Below are calculated values of the maximum zone-centre phonon frequency without LO shift, effective hole mass and effective electron mass for 15 crystals that contain boron, obtained with GFN1-xTB in tblite.

| crystal | structure | max. phonon at Γ, no LO shift (cm⁻¹) | hole mass (mₑ) | electron mass (mₑ) |
|---|---|---|---|---|
| AlB3As2N2 | Cm | 871.76 | 0.316 | 0.302 |
| AlB3P2N2 | Cm | 879.46 | 0.372 | 0.325 |
| GaB3P2N2 | Cm | 873.26 | 0.375 | 0.329 |
| BAs | zinc blende | 702.89 | 0.203 | 0.351 |
| B4AsP2N | Amm2 | 892.30 | 0.226 | 0.380 |
| B5As2P3 | R3m | 765.23 | 0.220 | 0.447 |
| GaB4P2N3 | R3m | 1032.93 | 0.394 | 0.481 |
| BP | zinc blende | 783.04 | 0.238 | 0.519 |
| B5P3N2 | R3m | 989.26 | 0.318 | 0.559 |
| B3AsN2 | Cm | 1123.24 | 0.592 | 0.617 |
| B4PN3 | Imm2 | 1496.45 | 1.194 | 0.825 |
| AlB3PN3 | Imm2 | 1148.24 | 1.111 | 0.862 |
| B4P3N | P-43m | 831.33 | 0.313 | 0.923 |
| AlB4N5 | R3m | 1129.02 | 2.795 | 2.516 |
| GaB4N5 | R3m | 1137.17 | 2.777 | 2.862 |

B4PN3 stands out with the highest maximum zone-centre phonon frequency without LO shift, 1496.45 cm⁻¹, whereas the lowest value, 702.89 cm⁻¹, is found for BAs. The maximum zone-centre phonon frequency without LO shift and the effective hole mass broadly rise together: a higher maximum zone-centre phonon frequency without LO shift usually comes with a larger effective hole mass. B4AsP2N and AlB3As2N2 run against this tendency. Although the maximum zone-centre phonon frequency without LO shift of B4AsP2N is higher, 892.30 cm⁻¹ as against 871.76 cm⁻¹, its effective hole mass (0.226 mₑ) is smaller than that of AlB3As2N2 (0.316 mₑ).